Calculated formation energy, degree of spin polarisation near the Fermi level and mean nearest-neighbour distance of crystals of three elements

The table below lists the formation energy, degree of spin polarisation near the Fermi level and mean nearest-neighbour distance of 9 crystals of three elements, as calculated with r2SCAN+rVV10 in the unnamed code.

| crystal | formation energy (eV/atom) | degree of spin polarisation (%) | mean nearest-neighbour distance (Å) |
|---|---|---|---|
| Hf3VN4 (Pmmm) | −1.828 | 15 | 2.2155 |
| MnNi4Ge3 (Im-3m) | −0.160 | 2 | 2.5040 |
| TiCoF6 (Fm-3m) | −3.099 | 100 | 1.8855 |
| Cr2AlN (P6_3/mmc) | −0.421 | 16 | 2.1728 |
| Fe2PdPt5 (I4/mmm) | −0.272 | 30 | 2.7349 |
| CrIn2F4 (I4/mmm) | −2.124 | 36 | 2.2224 |
| ThFe2H2 (P6/mmm) | −0.086 | 33 | 2.0201 |
| CrCuBr4 (P2/m) | −0.976 | 99 | 2.5403 |
| HfCoF6 (Fm-3m) | −3.301 | 100 | 1.9977 |

With degrees of spin polarisation near the Fermi level of 99 % and 100 %, CrCuBr4 and HfCoF6 are almost alike in this respect, yet the formation energy is −0.976 eV/atom for the one and −3.301 eV/atom for the other. In most cases, the crystals whose degree of spin polarisation near the Fermi level is higher are those whose formation energy is lower. One exception is ThFe2H2. Its degree of spin polarisation near the Fermi level of 33 % exceeds the 15 % of Hf3VN4, while its formation energy, at −0.086 eV/atom, is higher than that of Hf3VN4, at −1.828 eV/atom. Averaged over the 3 crystals that contain fluorine, the degree of spin polarisation near the Fermi level is 79 %. For the remaining crystals the mean is 32 %.